**Calculation of distance to the site's neighbours, substitution energy and change in volume per atom for aluminium-doped crystals that contain sulfur**

Calculated values of the distance to the site's neighbours, substitution energy and change in volume per atom are reported here for 10 aluminium-doped crystals that contain sulfur. All calculations were carried out in UPET at the PET-OMat-S level.

| crystal | crystal structure | defect | mean distance to neighbours (Å) | substitution energy (eV) | change in volume (%) |
|---|---|---|---|---|---|
| Zn2HgS3 | P6_3mc | Al-doped, cell of 36 atoms | 2.288 | -2.0 | -1.488 |
| Ga2S3 | P6_1 | Al-doped, cell of 30 atoms | 2.285 | -1.0 | -0.184 |
| CdS | I4/mmm | Al-doped, +3% biaxial strain in the (001) plane, cell of 32 atoms | 2.509 | -0.9 | -0.588 |
| Cd4SeS3 | Pmm2 | Al-doped, cell of 32 atoms | 2.316 | -0.6 | -1.421 |
| Zn3Cd3TeS5 | P3m1 | Al-doped, cell of 36 atoms | 2.346 | 0.1 | 0.488 |
| Zn5SeS4 | Cm | Al-doped, cell of 30 atoms | 2.304 | 0.1 | -0.080 |
| Zn3Cd3SeS5 | Cm | Al-doped, cell of 24 atoms | 2.368 | 0.2 | 0.560 |
| La3BePS4 | P-43m | Al-doped, cell of 36 atoms | 2.225 | 0.3 | 1.425 |
| Mg2Zn4Se3S3 | P3m1 | Al-doped, cell of 36 atoms | 2.359 | 0.3 | 0.048 |
| Zn2TeS | R3m | Al-doped, cell of 28 atoms | 2.441 | 0.4 | 0.759 |

The substitution energy ranges from -2.0 eV for Al-doped Zn2HgS3 to 0.4 eV for Al-doped Zn2TeS. Crystals with a larger change in volume per atom tend to have a higher substitution energy as well. One exception is given by Al-doped Ga2S3, whose change in volume per atom (-0.184 %) is larger than that of Al-doped Cd4SeS3 (-1.421 %) while its substitution energy (-1.0 eV) is lower than that of Al-doped Cd4SeS3 (-0.6 eV). The defects are taken as neutral, and their energies refer to atoms exchanged with the pure elements.